### Calculated distance to the site's neighbours and density of states near the Fermi level for point defects in crystals that contain copper

All 7 point defects in crystals that contain copper in the table were calculated in the unnamed plane-wave code with PBEsol, and the distance to the site's neighbours and density of states near the Fermi level given are the resulting values.

```json
[
  {"crystal": "SrCuO2", "crystal structure": "P4/mmm", "defect": "8.33% Al", "mean distance to neighbours (Å)": 1.852, "DOS within 0.4 eV of the Fermi level (states/eV per atom)": 0.175},
  {"crystal": "Co5Cu", "crystal structure": "Pmn2_1", "defect": "10% Fe", "mean distance to neighbours (Å)": 2.475, "DOS within 0.4 eV of the Fermi level (states/eV per atom)": 1.004},
  {"crystal": "TiAlCu2", "crystal structure": "Heusler", "defect": "Ga-doped, cell of 32 atoms", "mean distance to neighbours (Å)": 2.593, "DOS within 0.4 eV of the Fermi level (states/eV per atom)": 0.466},
  {"crystal": "Cu3Pt", "crystal structure": "Cu3Au type", "defect": "Au-doped, cell of 32 atoms", "mean distance to neighbours (Å)": 2.614, "DOS within 0.4 eV of the Fermi level (states/eV per atom)": 0.421},
  {"crystal": "CuPd", "crystal structure": "CsCl type", "defect": "6.25% Pt", "mean distance to neighbours (Å)": 2.631, "DOS within 0.4 eV of the Fermi level (states/eV per atom)": 1.004},
  {"crystal": "Al2CuRu", "crystal structure": "P4/mmm", "defect": "Ga-doped, cell of 32 atoms", "mean distance to neighbours (Å)": 2.748, "DOS within 0.4 eV of the Fermi level (states/eV per atom)": 0.303},
  {"crystal": "Al2Cu", "crystal structure": "I4/mcm", "defect": "25% Li", "mean distance to neighbours (Å)": 2.912, "DOS within 0.4 eV of the Fermi level (states/eV per atom)": 0.293}
]
```

The table shows no clear relationship between the distance to the site's neighbours and the density of states near the Fermi level.